Calculated minimum direct gap, ionisation energy and electron affinity of films with (11-20) faces that contain arsenic

Listed are 9 films with (11-20) faces that contain arsenic with their minimum direct gap, ionisation energy and electron affinity, as calculated with HSE06 in VASP. Structures had previously been relaxed with PBE.

| crystal | crystal structure | film | minimum direct gap (eV) | ionisation energy (eV) | electron affinity (eV) |
|---|---|---|---|---|---|
| Al4AsP3(11-20) | R3m | 5.9 Å | 1.0 | 5.974 | 4.9 |
| Al2BAs3(11-20) | P3m1 | 7.7 Å | 1.6 | 5.614 | 4.1 |
| Mg2Sn2As3P(11-20) | – | 9 Å, P at the surface | 1.2 | 5.585 | 4.4 |
| GaInAsP(11-20) | R3m | 6.2 Å | 1.3 | 5.493 | 4.4 |
| AlGaInAs3(11-20) | P3m1 | 10.4 Å | 1.7 | 5.464 | 4.0 |
| In2AsP(11-20) | R3m | 8.6 Å | 1.6 | 5.450 | 3.8 |
| GaInSbAs(11-20) | P3m1 | 6.6 Å | 1.6 | 5.426 | 4.1 |
| AlGa2SbAs2(11-20) | P3m1 | 8.4 Å | 1.8 | 5.337 | 3.8 |
| GaIn2Sb2As(11-20) | P3m1 | 4.5 Å | 2.0 | 5.334 | 3.6 |

The largest minimum direct gap, 2.0 eV, belongs to GaIn2Sb2As(11-20), the smallest, 1.0 eV, to Al4AsP3(11-20). In most cases the minimum direct gap is smaller where the electron affinity is larger. AlGaInAs3(11-20) departs from this: its electron affinity is larger than that of In2AsP(11-20) (4.0 eV against 3.8 eV), yet its minimum direct gap is larger (1.7 eV against 1.6 eV). Crystals that contain phosphorus, 4 in number, average a minimum direct gap of 1.3 eV, the others 1.7 eV.